# Computed volume per atom and elastic constant C11 across crystals of three elements

None of the values below were measured. The volume per atom and elastic constant C11 of these 10 crystals of three elements were calculated with PBE in CP2K 2026.2.

| crystal | volume per atom (Å³) | C11 (GPa) |
|---|---|---|
| KTlI2 (P-3m1) | 46.12 | 16 |
| Tl3BrCl2 (P-6m2) | 36.16 | 20 |
| ZrWTe8 (P422) | 31.38 | 70 |
| BaPbF4 (R-3m) | 19.55 | 90 |
| LiSrH3 (cubic perovskite) | 11.19 | 108 |
| MgSnN2 (R3m) | 14.81 | 204 |
| GaBiO3 (R32) | 13.58 | 238 |
| Ga2InN3 (I-4m2) | 13.27 | 279 |
| NbWMo2 (Heusler) | 16.41 | 452 |
| NbMoN2 (P-6m2) | 10.56 | 582 |

KTlI2 tops the list for volume per atom with 46.12 Å³, while NbMoN2 comes last with 10.56 Å³. Where the volume per atom is larger, the elastic constant C11 is mostly lower. The tendency has exceptions, among them NbWMo2 and LiSrH3. Although the volume per atom of NbWMo2 is larger, at 16.41 Å³ against 11.19 Å³, its elastic constant C11 is higher: 452 GPa against 108 GPa. As a rule, PBE gives volumes a little larger than measured, and densities correspondingly a little too low.